**The formation energy and net spin moment per atom of crystals of space group Imm2 that contain platinum**

For 9 crystals of space group Imm2 that contain platinum, the formation energy and net spin moment per atom were calculated with PBEsol, using VASP 6.6.1. The results are collected in the table that follows. The mean atomic mass in the table is not a result of the calculations. It follows directly from the chemical formula.

| crystal | formation energy (eV/atom) | mean atomic mass (u) | net moment per atom (μB) |
|---|---|---|---|
| CoCuPt | -0.0203 | 106 | 0.71 |
| FePt | -0.1525 | 125 | 1.58 |
| FeCoPt | -0.0697 | 103 | 1.57 |
| EuZn2AlPt | -0.5986 | 101 | 1.37 |
| Ni2PdPt2 | -0.0023 | 123 | 0.48 |
| CoCu3Pt3 | 0.0453 | 119 | 0.30 |
| FeCoNiPt | -0.0678 | 92 | 1.33 |
| NiPt | -0.0622 | 127 | 0.47 |
| EuAlPtGe2 | -0.7939 | 104 | 1.35 |

As a rule, though not without exceptions, the formation energy falls as the net spin moment per atom rises. One departure from the rule concerns FePt and EuAlPtGe2. Although FePt has the larger net spin moment per atom (1.58 μB, compared with 1.35 μB), its formation energy of -0.1525 eV/atom is higher than the -0.7939 eV/atom of EuAlPtGe2. A mean net spin moment per atom of 1.49 μB is found for the 3 entries that contain iron, compared with 0.78 μB for the rest. The spread in net spin moment per atom is bounded by CoCu3Pt3, at 0.30 μB, and FePt, at 1.58 μB.